**Crystals of space group I4/mcm that contain sulfur: calculated mean nearest-neighbour distance and lattice parameter c**

For 10 crystals of space group I4/mcm that contain sulfur I calculated the mean nearest-neighbour distance and lattice parameter c with r2SCAN, using VASP 6.6.1. The results are in the table.

```
crystal,mean nearest-neighbour distance (Å),c (Å)
GaInS3,2.45,8.8920
SrS2,2.44,7.6860
PbS2,2.41,7.5504
CdPbS2,2.73,6.8750
InTlS2,2.71,6.6986
InS,2.70,6.6091
ZnPbS2,2.57,6.4970
GaTlS2,2.51,6.2164
GaS,2.47,6.0000
AlGaS2,2.43,5.9010
```

The smallest mean nearest-neighbour distance belonged to PbS2 (2.41 Å) and the largest mean nearest-neighbour distance to CdPbS2 (2.73 Å). In this table the mean nearest-neighbour distance and the lattice parameter c showed no clear relation. With almost equal mean nearest-neighbour distance, 2.44 Å for SrS2 and 2.43 Å for AlGaS2, the two still differed clearly in lattice parameter c, 7.6860 Å against 5.9010 Å.